### Table of minimum optical phonon frequency, bulk modulus and band gap for crystals that contain aluminium

For 7 crystals that contain aluminium, we calculated the minimum optical phonon frequency, bulk modulus and band gap with LDA, running VASP. Here is what came out.

| crystal | structure | min. optical phonon at Γ (cm⁻¹) | bulk modulus (GPa) | band gap (eV) |
|---|---|---|---|---|
| Al2InSb3 | I-4m2 | 46.4 | 52.8 | 0.835 |
| AlGaSbAs | R3m | 53.5 | 64.4 | 0.427 |
| AlCo2Pb2 | P-3m1 | 65.1 | 68.7 | 0.000 |
| ZnAl2Se2S2 | Cmm2 | 96.2 | 56.4 | 2.031 |
| AlNi2W | Heusler | 155.9 | 247.4 | 0.000 |
| Li3AlGa2O6 | C2/m | 162.9 | 149.6 | 4.780 |
| Al5GaN6 | P31m | 205.7 | 209.8 | 3.958 |

The bulk modulus ranges from 52.8 GPa for Al2InSb3 up to 247.4 GPa for AlNi2W. Where the bulk modulus is higher, the minimum optical phonon frequency is usually higher too. Compare AlGaSbAs with ZnAl2Se2S2. The bulk modulus is higher for AlGaSbAs (64.4 GPa against 56.4 GPa), but the minimum optical phonon frequency of AlGaSbAs is lower (53.5 cm⁻¹ against 96.2 cm⁻¹).